# Point defects in crystals that contain aluminium and their calculated maximum shift of a host atom and outward shift of the neighbours

The following table gives the calculated maximum shift of a host atom and outward shift of the neighbours for each of 8 point defects in crystals that contain aluminium. All values were obtained with PET-OMat-S in UPET 0.3.1.

```
crystal	crystal structure	defect	max. shift of a host atom (Å)	mean outward shift of neighbours (Å)
AlBAs2	P-4m2	B vacancy, cell of 31 atoms	0.16	-0.02
AlInSbAs	R3m	Sb-on-As antisite, cell of 28 atoms	0.17	0.14
Al3Ga2Sb4P	R3m	Sb vacancy (next to 1 Al and 3 Ga), cell of 29 atoms	0.99	-0.31
AlGa3In2Sb6	P3m1	Al-on-Ga antisite (site 1 of 3), cell of 36 atoms	0.01	0.00
ThAl3	P6_3/mmc	Th-on-Al antisite, cell of 24 atoms	0.27	0.07
Al7As5P2	R3m	P vacancy (site 1 of 2), cell of 55 atoms	0.43	-0.11
Al4Cu9	P-43m	Al vacancy (11-fold site), cell of 51 atoms	0.27	-0.08
Al2Ga3SbAs4	R3m	Ga vacancy (site 1 of 3), cell of 29 atoms	0.42	-0.37
```

The outward shift of the neighbours and the maximum shift of a host atom tend to move in opposite directions: where the outward shift of the neighbours is larger, the maximum shift of a host atom is mostly smaller. One exception is the Sb-on-As antisite in AlInSbAs. Its outward shift of the neighbours of 0.14 Å exceeds the 0.00 Å of the Al-on-Ga antisite in AlGa3In2Sb6, while its maximum shift of a host atom, at 0.17 Å, is larger than that of the Al-on-Ga antisite in AlGa3In2Sb6, at 0.01 Å. The largest maximum shift of a host atom in the table belongs to the Sb vacancy in Al3Ga2Sb4P (0.99 Å), the smallest to the Al-on-Ga antisite in AlGa3In2Sb6 (0.01 Å).